### Mean nearest-neighbour distance and maximum atomic spin moment across a set of crystals of space group I4/mmm

We calculated the mean nearest-neighbour distance and maximum atomic spin moment of 10 crystals of space group I4/mmm with PBEsol, using VASP. The results are shown in the table below. We should keep in mind that the mean atomic mass is not a calculated result. It is simply read off from the formula.

```
crystal        mean nearest-neighbour distance (Å)  mean atomic mass (u)  max. spin moment of an atom (μB)
Sr3V2Br2O5                                  2.2967                  50.4                               1.8
BaMn2Si2                                    2.5697                  60.7                               2.5
MnCo2NiPd12                                 2.6631                  94.3                               3.8
Cs2FeCl4                                    2.7373                  66.2                               3.5
Ba2Zr2Ni3O8                                 2.0934                  50.7                               0.2
Co2PtMo                                     2.5411                 102.2                               0.9
HfCo2Pt2                                    2.5411                 137.3                               1.6
CoNi3                                       2.4407                  58.8                               1.7
Pr2AuO4                                     2.2237                  77.5                               1.8
Ba4NbRuPb2O12                               2.2017                  67.5                               1.3
```

As a rule, crystals with a larger maximum atomic spin moment also have a larger mean nearest-neighbour distance, though the rule does not hold in every case. One exception is given by Pr2AuO4 and Co2PtMo, with values of maximum atomic spin moment of 1.8 μB and 0.9 μB and values of mean nearest-neighbour distance of 2.2237 Å and 2.5411 Å. Here the crystal with the larger maximum atomic spin moment, Pr2AuO4, has the smaller mean nearest-neighbour distance. The crystal with the largest maximum atomic spin moment is MnCo2NiPd12 (3.8 μB), and the one with the smallest maximum atomic spin moment is Ba2Zr2Ni3O8 (0.2 μB).